These are calculated values, not measured ones: minimum direct gap, surface energy and electron affinity for 12 films that contain zinc, computed with PBEsol using Quantum ESPRESSO.

<table>
<tr><th>crystal</th><th>crystal structure</th><th>film</th><th>minimum direct gap (eV)</th><th>surface energy (J/m²)</th><th>electron affinity (eV)</th></tr>
<tr><td>Mg2ZnSnO4(110)</td><td>I4mm</td><td>6.5 Å</td><td>2.14</td><td>0.470</td><td>2.650</td></tr>
<tr><td>Mg4ZnO5(001)</td><td>Immm</td><td>22.4 Å</td><td>1.94</td><td>2.306</td><td>2.712</td></tr>
<tr><td>Mg2ZnCdO4(110)</td><td>P4mm</td><td>6.6 Å</td><td>1.93</td><td>0.681</td><td>3.544</td></tr>
<tr><td>MgZnHg3Te5(100)</td><td>Imm2</td><td>4.5 Å</td><td>1.50</td><td>0.198</td><td>3.704</td></tr>
<tr><td>Zn4CdTe2Se3(11-20)</td><td>R3m</td><td>6.2 Å</td><td>1.76</td><td>0.304</td><td>3.734</td></tr>
<tr><td>Zn3Te2S(11-20)</td><td>P3m1</td><td>6.2 Å</td><td>1.91</td><td>0.315</td><td>3.745</td></tr>
<tr><td>MgZn2CdS4(11-20)</td><td>R3m</td><td>7.8 Å</td><td>2.36</td><td>0.451</td><td>3.770</td></tr>
<tr><td>ZnAlAsSe(11-20)</td><td>R3m</td><td>8.0 Å</td><td>1.92</td><td>0.598</td><td>3.839</td></tr>
<tr><td>MgZnHgTe3(100)</td><td>Imm2</td><td>8.9 Å</td><td>1.31</td><td>0.269</td><td>3.934</td></tr>
<tr><td>ZnCdSeS(11-20)</td><td>P3m1</td><td>8.1 Å</td><td>1.93</td><td>0.360</td><td>4.051</td></tr>
<tr><td>Zn2Cd3S5(010)</td><td>Cm</td><td>7.9 Å</td><td>1.87</td><td>0.431</td><td>4.132</td></tr>
<tr><td>Ta2ZnO6(001)</td><td>P4_2/mnm</td><td>18.3 Å</td><td>2.40</td><td>2.028</td><td>4.742</td></tr>
</table>

Ta2ZnO6(001) has the largest minimum direct gap in the table at 2.40 eV, and MgZnHgTe3(100) the smallest minimum direct gap at 1.31 eV. There is a tendency for the surface energy to be higher where the minimum direct gap is larger.

MgZn2CdS4(11-20) and Mg2ZnCdO4(110) go against this: the minimum direct gap of MgZn2CdS4(11-20) is larger (2.36 eV against 1.93 eV), yet its surface energy is lower (0.451 J/m² against 0.681 J/m²). A close match in minimum direct gap does not mean a close surface energy. Mg4ZnO5(001) and Mg2ZnCdO4(110) have 1.94 eV and 1.93 eV, but 2.306 J/m² and 0.681 J/m².